# How crystals of space group P4/mmm compare in density and volume per atom

For 7 crystals of space group P4/mmm, we calculate the density and volume per atom with LDA, running the calculations in GPAW 26.7.0, and collect the results in the table below. One column, the mean atomic mass, stands apart: the formula determines it, not the calculations.

```
crystal     mean atomic mass (u)  density (g/cm³)  volume per atom (Å³)
ZnCo2Si                       53            8.351                10.506
Mg2AgAu                       88            8.751                16.767
Ba2ScNbO6                     51            6.303                13.397
NbAlCo2                       59            8.141                12.123
In2CuAgPt4                   148           16.012                15.314
Al2RuOs                       86           10.994                13.037
Cs2AgBiBr6                   106            5.184                34.019
```

The volume per atom ranges from 10.506 Å³ for ZnCo2Si up to 34.019 Å³ for Cs2AgBiBr6. Where the mean atomic mass is higher, the volume per atom tends to be larger too. The trend does not hold for NbAlCo2 and Ba2ScNbO6. The mean atomic mass of NbAlCo2 (59 u) exceeds that of Ba2ScNbO6 (51 u), while the volume per atom of NbAlCo2 (12.123 Å³) is smaller than the 13.397 Å³ of Ba2ScNbO6. Split the table in two: 3 crystals contain silver and average a volume per atom of 22.033 Å³, and the remaining ones average 12.266 Å³. These calculations do not show whether all of these crystals can actually be made, and some of them exist only on paper.